**Calculated minimum direct gap and mean nearest-neighbour distance of crystals that contain silicon**

Each row of the table is one of 12 crystals that contain silicon. The columns give the minimum direct gap and mean nearest-neighbour distance from PBE calculations. SIESTA was used for all of them.

```
crystal    structure  minimum direct gap (eV)  mean nearest-neighbour distance (Å)
SiCO4           P6_3                     6.29                               1.4284
SiC7           P-43m                     2.97                               1.6432
Si2GeO6           C2                     4.41                               1.6605
ZrSiO4         F-43m                     5.22                               1.6962
ZrHfSi2O8      I-4m2                     4.87                               1.7285
HfSiO4        P4/nbm                     3.96                               1.7710
MgSiN2           R3m                     1.33                               1.8045
Si3GeO8          R-3                     2.13                               1.8265
SiGe3O8         C2/m                     1.44                               1.8501
Mg4HfSiO8      F-43m                     3.98                               1.8929
SiGeSn4O8       P3m1                     1.42                               1.9719
Si2SnSe6          C2                     0.73                               2.3591
```

The mean nearest-neighbour distance and the minimum direct gap tend to move in opposite directions. A larger mean nearest-neighbour distance mostly comes with a smaller minimum direct gap. Compare ZrHfSi2O8 with SiC7. The mean nearest-neighbour distance of ZrHfSi2O8 is larger, 1.7285 Å against 1.6432 Å. But the minimum direct gap of ZrHfSi2O8 is larger, 4.87 eV against 2.97 eV. The 9 crystals that contain oxygen have a mean minimum direct gap of 3.75 eV. The others have a mean of 1.68 eV. The range of the minimum direct gap runs from 0.73 eV for Si2SnSe6 to 6.29 eV for SiCO4. For HfSiO4 and MgSiN2, the mean nearest-neighbour distance nearly matches, at 1.7710 Å and 1.8045 Å. The minimum direct gap clearly does not, at 3.96 eV and 1.33 eV.